The table lists density of states near the Fermi level, defect formation energy and maximum shift of a host atom for 7 point defects in crystals that contain nitrogen. I calculated every value with PBE, running VASP.

```
crystal    crystal structure                                                               defect  DOS within 0.4 eV of the Fermi level (states/eV per atom)  defect formation energy (eV)  max. shift of a host atom (Å)
HfWN2                  P-6m2                                     C interstitial, cell of 37 atoms                                                      0.218                           3.9                            0.8
Ta2Nb2CN3               P3m1                   Ta vacancy (next to 3 C and 3 N), cell of 31 atoms                                                      0.289                           3.8                            0.1
AlWCN                   P3m1                                          W vacancy, cell of 35 atoms                                                      0.332                           2.2                            0.2
Nb5CN4                  I4/m                   Nb vacancy (next to 2 C and 4 N), cell of 29 atoms                                                      0.288                           0.7                            0.2
AlInSbN                 P3m1                                     H interstitial, cell of 37 atoms                                                      0.244                          -0.3                            0.6
Ti3NbCN3                 R3m                                    N-on-C antisite, cell of 32 atoms                                                      0.397                          -1.3                            0.0
WMoN2                  P-6m2  W vacancy, +1% biaxial strain in the (0001) plane, cell of 35 atoms                                                      0.479                          -1.8                            0.1
```

Of all the crystals here, the C interstitial in HfWN2 has the highest defect formation energy (3.9 eV) and the W vacancy in WMoN2 the lowest (-1.8 eV). On the whole, the defect formation energy falls as the density of states near the Fermi level rises in this table. The Ta vacancy in Ta2Nb2CN3 and the H interstitial in AlInSbN go the other way. The density of states near the Fermi level is 0.289 states/eV per atom for the Ta vacancy in Ta2Nb2CN3 and 0.244 states/eV per atom for the H interstitial in AlInSbN, so higher for the Ta vacancy in Ta2Nb2CN3, but the defect formation energy of the Ta vacancy in Ta2Nb2CN3 is higher, 3.8 eV against -0.3 eV. The Ta vacancy in Ta2Nb2CN3 and the Nb vacancy in Nb5CN4 have nearly the same density of states near the Fermi level (0.289 states/eV per atom and 0.288 states/eV per atom), but clearly different values of the defect formation energy: 3.8 eV against 0.7 eV. These are neutral defects. The energies assume the atoms are exchanged with the pure elements.